The table lists mean nearest-neighbour distance and band gap for 9 crystals of two elements. All values were calculated with r2SCAN0 in VASP.

| crystal | mean nearest-neighbour distance (Å) | band gap (eV) |
|---|---|---|
| Mg2Ge (antifluorite) | 2.745 | 1.26 |
| Mg2Si (antifluorite) | 2.733 | 1.28 |
| GaSb (zinc blende) | 2.637 | 1.83 |
| GaAs (wurtzite) | 2.436 | 2.39 |
| InP (zinc blende) | 2.541 | 2.45 |
| CdSe (wurtzite) | 2.644 | 2.55 |
| GaP (zinc blende) | 2.350 | 3.06 |
| ScN (zinc blende) | 2.109 | 4.63 |
| AlN (zinc blende) | 1.881 | 5.71 |

The largest band gap belongs to AlN (5.71 eV), and the smallest band gap to Mg2Ge (1.26 eV). Sort the rows by mean nearest-neighbour distance, and the band gap mostly falls. One exception is CdSe. Its mean nearest-neighbour distance is larger than that of GaAs, 2.644 Å against 2.436 Å. Yet its band gap is larger, 2.55 eV against 2.39 eV.